### Computed values of lattice parameter c, density and mean nearest-neighbour distance for crystals of space group R-3c

Calculations with r2SCAN+D4 in the unnamed plane-wave code were carried out for 8 crystals of space group R-3c. The table gives the resulting lattice parameter c, density and mean nearest-neighbour distance.

| crystal | c (Å) | density (g/cm³) | mean nearest-neighbour distance (Å) |
|---|---|---|---|
| LaGaO3 | 13.31 | 7.28 | 2.06 |
| In2O3 | 14.51 | 7.28 | 2.12 |
| LaInO3 | 14.01 | 7.17 | 2.18 |
| LaAlO3 | 13.08 | 6.56 | 2.02 |
| Ga2O3 | 13.40 | 6.51 | 1.92 |
| In2S3 | 17.66 | 4.90 | 2.56 |
| Mg3N2 | 14.23 | 2.83 | 2.08 |
| Ca3N2 | 16.46 | 2.74 | 2.40 |

Crystals with a larger mean nearest-neighbour distance tend to have a larger lattice parameter c as well. LaGaO3 and Ga2O3 run against this tendency. LaGaO3 has the larger mean nearest-neighbour distance of the two (2.06 Å against 1.92 Å), yet its lattice parameter c is smaller (13.31 Å against 13.40 Å). Of the crystals in the table, In2S3 has the largest mean nearest-neighbour distance (2.56 Å) and Ga2O3 the smallest (1.92 Å). For LaAlO3 2.02 Å, LaGaO3 2.06 Å, LaInO3 2.18 Å, which differ only by one element taken down its group, the mean nearest-neighbour distance rises from each member to the next.